# Calculated bulk modulus, Young's modulus and elastic constant C11 of crystals of four elements

Calculated bulk modulus, Young's modulus and elastic constant C11 are given for 12 crystals of four elements. The calculations used SevenNet-l3i5 and were run in SevenNet 0.13.0.

```
crystal      structure  bulk modulus (GPa)  Young's modulus (GPa)  C11 (GPa)
HfTiVN3           P3m1                 251                    235        364
Nb3AlPtW3           R3                 202                    182        286
Ti3Al2Mo3C4      P-3m1                 182                    208        280
TiAl2W3C2         P3m1                 180                    170        258
GaInCd2O5     P6_3/mmc                 130                     82        164
Sr2AlBiO6       P4/mmm                 125                    206        259
KLaIrO4           I4mm                 122                    127        216
Mg4TiSiO8         P3m1                 105                    127        146
Mg4ScNbO8          I-4                  84                     78        105
Li2NbAsO6           R3                  80                     89        206
Al3Ga2In2P7      I-4m2                  70                     97        130
GaInBAs3          P3m1                  57                     53         73
```

At the upper end of the elastic constant C11 range is HfTiVN3 with 364 GPa. At the lower end is GaInBAs3 with 73 GPa. In general, the Young's modulus is higher where the elastic constant C11 is higher. The relation is a tendency, not a rule.

A counterexample is GaInCd2O5 against Al3Ga2In2P7: its elastic constant C11 is higher (164 GPa against 130 GPa), but its Young's modulus of 82 GPa is lower than the 97 GPa of Al3Ga2In2P7. One more exception is given by Li2NbAsO6 and Mg4TiSiO8. Although the elastic constant C11 of Li2NbAsO6 is higher (206 GPa compared with 146 GPa), the Young's modulus of Li2NbAsO6 is lower (89 GPa compared with 127 GPa). The mean elastic constant C11 is 122 GPa over the 3 crystals that contain indium and 236 GPa over all other entries.